# Crystals of space group Pmm2: calculated density, mean nearest-neighbour distance and density of states near the Fermi level

This table holds calculated values, not measured ones: the density, mean nearest-neighbour distance and density of states near the Fermi level of 11 crystals of space group Pmm2, obtained with PBEsol in VASP. Unlike the other columns, the mean atomic mass follows from the formula alone.

| crystal | density (g/cm³) | mean nearest-neighbour distance (Å) | mean atomic mass (u) | DOS within 0.2 eV of the Fermi level (states/eV per atom) |
|---|---|---|---|---|
| ZnCu3O4 | 6.211 | 1.9652 | 40.0 | 0.53 |
| NiCuPdSn | 10.272 | 2.6555 | 86.8 | 0.50 |
| Fe4Ni2PdPt | 11.008 | 2.5548 | 80.3 | 0.77 |
| TaWC2 | 14.937 | 2.2048 | 97.2 | 0.61 |
| ReMoO6 | 5.810 | 1.8475 | 47.3 | 0.15 |
| Cu3AsP | 6.247 | 2.2986 | 59.3 | 0.48 |
| Zr2TaVSi4 | 6.859 | 2.6324 | 65.8 | 0.66 |
| ZrNbSn2O6 | 6.197 | 2.0470 | 51.8 | 0.21 |
| Zr2HfMoN4 | 9.500 | 2.2035 | 64.1 | 0.38 |
| Ni3Cu3Si2 | 8.045 | 2.4541 | 52.9 | 0.50 |
| GaSb3As3P | 6.114 | 2.5963 | 86.3 | 0.23 |

As a tendency, the mean atomic mass and the mean nearest-neighbour distance rise together in this table. The tendency does not hold for TaWC2 and Zr2TaVSi4. The mean atomic mass of TaWC2 is 97.2 u and that of Zr2TaVSi4 is 65.8 u, but the mean nearest-neighbour distance of TaWC2, 2.2048 Å, is smaller than the 2.6324 Å of Zr2TaVSi4.